For 13 crystals that contain lanthanum, transverse speed of sound and Young's modulus were computed at the MACE-MPA-0 level with MACE, as listed below.

```
crystal             transverse speed of sound (km/s)  Young's modulus (GPa)
La3Lu (Imm2)                                   1.330                  32.88
RbLaSeO (Pmm2)                                 1.744                  32.24
LaTeO (Cmce)                                   1.828                  60.05
La2Br3Cl3 (P-3)                                1.869                  38.55
LaTa2AlO8 (Cm)                                 2.003                  69.12
La4Mn3RuSi4 (Pmm2)                             2.037                  65.00
LaTaPb2O6 (C2/m)                               2.047                  98.06
La8Se7SO4 (P1)                                 2.187                  74.96
LaNi4Pd (Cmmm)                                 2.490                 139.42
LaCeZn17 (R3m)                                 2.531                 117.56
LaSi6 (P4/nbm)                                 2.568                  72.71
La4Hf3TiO14 (R-3m)                             3.438                 223.82
LaYAl2O6 (P4/mmm)                              4.583                 305.25
```

The Young's modulus ranges from 32.24 GPa for RbLaSeO to 305.25 GPa for LaYAl2O6. As a rule, the entries with higher transverse speeds of sound also show higher Young's moduli. Compare LaSi6 with LaTaPb2O6: transverse speed of sound 2.568 km/s and 2.047 km/s, Young's modulus 72.71 GPa and 98.06 GPa. Here the higher transverse speed of sound comes with the lower Young's modulus.